**Density of states near the Fermi level and defect formation energy for a set of point defects in crystals that contain arsenic**

This table contains 9 point defects in crystals that contain arsenic and their density of states near the Fermi level and defect formation energy, each calculated with PBEsol in the unnamed plane-wave code.

| crystal | crystal structure | defect | DOS within 0.4 eV of the Fermi level (states/eV per atom) | defect formation energy (eV) |
|---|---|---|---|---|
| Nb2AsP | Imm2 | Nb vacancy (next to 2 As and 4 P), cell of 35 atoms | 0.47 | 4.4 |
| Sc5As4Se | I4/m | Sc interstitial, cell of 31 atoms | 0.43 | 4.3 |
| SrFe2As2 | I4/mmm | Sr vacancy, cell of 24 atoms | 0.88 | 3.1 |
| LaRu2As2 | I4/mmm | Ru interstitial, cell of 26 atoms | 0.48 | 2.3 |
| Hf3As2S3 | P-62m | As vacancy, cell of 23 atoms | 0.23 | 1.8 |
| LiMnAs | P4/nmm | Li vacancy, cell of 23 atoms | 0.26 | 1.3 |
| ZrAs | P6_3/mmc | Zr vacancy, cell of 31 atoms | 0.39 | 0.8 |
| Ca3As2P | P-62m | As-on-P antisite, cell of 36 atoms | 0.12 | 0.1 |
| La2Al2GaAs | Imm2 | As-on-Ga antisite, cell of 30 atoms | 0.39 | −0.2 |

Where the defect formation energy is higher, the density of states near the Fermi level is usually higher as well. The tendency does not hold for the As vacancy in Hf3As2S3 and the As-on-Ga antisite in La2Al2GaAs. The defect formation energy of the As vacancy in Hf3As2S3 is higher, 1.8 eV against −0.2 eV, but its density of states near the Fermi level, 0.23 states/eV per atom, is lower than that of the As-on-Ga antisite in La2Al2GaAs, 0.39 states/eV per atom. The highest density of states near the Fermi level in the table belongs to the Sr vacancy in SrFe2As2, at 0.88 states/eV per atom. The lowest density of states near the Fermi level belongs to the As-on-P antisite in Ca3As2P, at 0.12 states/eV per atom. The defect energies refer to neutral defects and to exchange of atoms with the pure elements.